**Mean nearest-neighbour distance, density of states near the Fermi level and work function for a set of films with (10-10) faces that contain tin**

Data: mean nearest-neighbour distance, density of states near the Fermi level and work function of 7 films with (10-10) faces that contain tin, each value calculated in VASP 6.6.1 with PBE.

| crystal | crystal structure | film | mean nearest-neighbour distance (Å) | DOS within 0.2 eV of the Fermi level (states/eV per atom) | work function (eV) |
|---|---|---|---|---|---|
| Na2LiSn(10-10) | P6_3/mmc | 4.3 Å | 2.90 | 0.69 | 2.8 |
| ZnNiSn2(10-10) | P-3m1 | 7.3 Å | 2.56 | 0.67 | 4.2 |
| CuAuSn2(10-10) | P-3m1 | 3.7 Å | 2.66 | 0.57 | 4.3 |
| Y2GaAu2Sn(10-10) | – | 8 Å, Ga at the surface | 2.79 | 0.57 | 4.4 |
| YAuSn(10-10) | – | 8 Å, Sn at the surface | 2.88 | 0.52 | 4.5 |
| AuPdSn2(10-10) | – | 15 Å, Sn at the surface | 2.76 | 0.45 | 4.2 |
| Li2MgAu2Sn(10-10) | – | 8 Å, Mg at the surface | 2.79 | 0.36 | 4.0 |

In this table, the mean nearest-neighbour distance and the work function show no clear relation. In the table, Na2LiSn(10-10) has the largest mean nearest-neighbour distance, at 2.90 Å, and ZnNiSn2(10-10) has the smallest mean nearest-neighbour distance, at 2.56 Å.